### Calculated maximum zone-centre phonon frequency without LO shift, volume per atom and shear modulus of crystals of four elements

The table lists the maximum zone-centre phonon frequency without LO shift, volume per atom and shear modulus of 9 crystals of four elements, calculated with SevenNet-l3i5+D3(BJ) in SevenNet.

```
crystal	structure	max. phonon at Γ, no LO shift (cm⁻¹)	volume per atom (Å³)	shear modulus (GPa)
InBiPCl	R3m	241.0	27.1	9
ZnCd3Te2Se2	P3m1	191.6	30.1	12
WMoTeSe3	C2/m	320.0	20.9	21
AlIn4As4P	Cm	375.4	26.7	25
ScAlGa2S6	R3	375.0	18.4	28
MgScGaO4	R3m	647.4	11.4	63
Mg2HfTiO6	R3	679.5	10.9	77
ScBe2N2Cl	P-6m2	780.6	10.1	78
GaInB2N4	P-42m	848.8	9.2	112
```

In most cases, the crystals with the higher shear modulus have the smaller volume per atom. The tendency does not hold for ZnCd3Te2Se2 and InBiPCl. Although ZnCd3Te2Se2 has a higher shear modulus, 12 GPa compared with 9 GPa, its volume per atom of 30.1 Å³ is larger than the 27.1 Å³ of InBiPCl. Of all crystals listed, GaInB2N4 has the highest shear modulus (112 GPa), while InBiPCl has the lowest shear modulus (9 GPa).